### Table of density of states near the Fermi level and substitution energy for oxygen-doped crystals that contain nitrogen

The table below lists the density of states near the Fermi level and substitution energy of 10 oxygen-doped crystals that contain nitrogen, all calculated with r2SCAN in GPAW.

```json
[
  {"crystal": "In3As2N", "crystal structure": "P3m1", "defect": "O-doped, cell of 24 atoms", "DOS within 0.4 eV of the Fermi level (states/eV per atom)": 0.10, "substitution energy (eV)": -3.16},
  {"crystal": "Hf2CN", "crystal structure": "R-3m", "defect": "O-doped, cell of 28 atoms", "DOS within 0.4 eV of the Fermi level (states/eV per atom)": 0.22, "substitution energy (eV)": -1.48},
  {"crystal": "Hf3CN2", "crystal structure": "P-3m1", "defect": "O-doped, cell of 24 atoms", "DOS within 0.4 eV of the Fermi level (states/eV per atom)": 0.26, "substitution energy (eV)": -1.10},
  {"crystal": "Zr2HfCN2", "crystal structure": "P3m1", "defect": "O-doped, cell of 24 atoms", "DOS within 0.4 eV of the Fermi level (states/eV per atom)": 0.27, "substitution energy (eV)": -1.48},
  {"crystal": "TaMoN", "crystal structure": "P4/nmm", "defect": "O-doped, cell of 24 atoms", "DOS within 0.4 eV of the Fermi level (states/eV per atom)": 0.28, "substitution energy (eV)": -0.86},
  {"crystal": "Na2BrN", "crystal structure": "P-6m2", "defect": "O-doped, cell of 32 atoms", "DOS within 0.4 eV of the Fermi level (states/eV per atom)": 0.32, "substitution energy (eV)": -2.03},
  {"crystal": "TaNbN", "crystal structure": "P31m", "defect": "O-doped, cell of 27 atoms", "DOS within 0.4 eV of the Fermi level (states/eV per atom)": 0.40, "substitution energy (eV)": -0.55},
  {"crystal": "Zr3N2", "crystal structure": "R-3c", "defect": "O-doped, cell of 30 atoms", "DOS within 0.4 eV of the Fermi level (states/eV per atom)": 0.41, "substitution energy (eV)": -1.98},
  {"crystal": "CrMo3CN3", "crystal structure": "P3m1", "defect": "O-doped, cell of 32 atoms", "DOS within 0.4 eV of the Fermi level (states/eV per atom)": 0.46, "substitution energy (eV)": -1.61},
  {"crystal": "Zr3CN", "crystal structure": "R3c", "defect": "O-doped, cell of 30 atoms", "DOS within 0.4 eV of the Fermi level (states/eV per atom)": 0.57, "substitution energy (eV)": -2.12}
]
```

For these entries, knowing the density of states near the Fermi level does not allow the substitution energy to be judged in any clear way. On average, crystals that contain zirconium (3 of them) show a density of states near the Fermi level of 0.42 states/eV per atom, and the others one of 0.29 states/eV per atom.

In these calculations the defects carry no charge, and the energies are referenced to the pure elements, with which atoms are exchanged.